# Table of crystals that contain vanadium with computed elastic constant C12, elastic constant C33 and volume per atom

We computed elastic constant C12, elastic constant C33 and volume per atom with PET-OMat-S in UPET for 18 crystals that contain vanadium, and the table gives the results.

| crystal | C12 (GPa) | C33 (GPa) | volume per atom (Å³) |
|---|---|---|---|
| TaVC2 (I4_1/amd) | 152.62 | 597 | 10.3 |
| Ti2Ta2VN5 (I4mm) | 247.94 | 495 | 10.0 |
| Sc5VN6 (P-3m1) | 98.98 | 429 | 11.0 |
| Ta5VC4 (P-3m1) | 110.00 | 423 | 13.0 |
| HfVMoC2 (R3m) | 109.48 | 404 | 12.1 |
| Hf2V4C5 (R-3m) | 191.55 | 318 | 11.6 |
| Nb2VSi5Ge (I4mm) | 144.67 | 306 | 14.5 |
| Hf2VAlO8 (I-4) | 165.23 | 303 | 10.5 |
| Sr2ScVO6 (P4/mmm) | 71.01 | 286 | 12.8 |
| NbVSiN (R3m) | 136.74 | 260 | 12.8 |
| VAl2BiO6 (R3) | 143.13 | 260 | 10.6 |
| V3NiSi4 (R3) | 116.04 | 257 | 12.9 |
| VIrSi (P-62m) | 146.13 | 241 | 14.0 |
| VTlC2 (R3m) | 111.26 | 212 | 14.8 |
| HfVRu2O8 (P-4m2) | 146.74 | 191 | 12.6 |
| ScVAs2 (R-3m) | 55.65 | 138 | 18.2 |
| VMnSbAs (P3m1) | 39.08 | 132 | 18.1 |
| VTlO3 (R-3) | -2.65 | 29 | 25.0 |

- At one end of the volume per atom range we find VTlO3 with 25.0 Å³, and at the other end Ti2Ta2VN5 with 10.0 Å³.
- The volume per atom and the elastic constant C33 tend to move in opposite directions: where the volume per atom is larger, the elastic constant C33 is mostly lower.
- The tendency does not hold for Ta5VC4 compared with VAl2BiO6. Although the volume per atom of Ta5VC4 is larger, at 13.0 Å³ against 10.6 Å³, its elastic constant C33 of 423 GPa is higher than the 260 GPa of VAl2BiO6.
- With volumes per atom of 10.3 Å³ and 10.5 Å³, TaVC2 and Hf2VAlO8 are almost alike in this respect, yet their elastic constants C33 differ clearly (597 GPa and 303 GPa).